This table records the surface energy and work function calculated for 8 films with (0001) faces that contain copper. VASP was used with PBE throughout.

| crystal | crystal structure | film | surface energy (J/m²) | work function (eV) |
|---|---|---|---|---|
| CuS(0001) | P6_3/mmc | 22.0 Å | 0.6 | 3.7 |
| Zn3Cu(0001) | P6_3/mmc | 4.3 Å | 0.8 | 4.5 |
| Cu3Sn(0001) | P6_3/mmc | 8.6 Å | 0.9 | 4.4 |
| GaCu3(0001) | P6_3/mmc | 4.3 Å | 1.0 | 4.5 |
| Al3Cu2(0001) | P-3m1 | 10.1 Å | 1.2 | 4.3 |
| Cu(0001) | hcp | 19.1 Å | 1.2 | 4.8 |
| AlCu4(0001) | R-3m | 10.4 Å | 1.3 | 4.8 |
| CoCu2(0001) | P-3m1 | 19.0 Å | 1.4 | 4.9 |

The surface energy tended to follow the work function. Crystals whose work function was larger generally showed a higher surface energy. Zn3Cu(0001) and Al3Cu2(0001) went against this. With a work function of 4.5 eV, Zn3Cu(0001) exceeded Al3Cu2(0001), at 4.3 eV, yet the surface energy of Zn3Cu(0001) was 0.8 J/m² and thus lower than the 1.2 J/m² of Al3Cu2(0001). The calculated work function was largest for CoCu2(0001) (4.9 eV) and smallest for CuS(0001) (3.7 eV).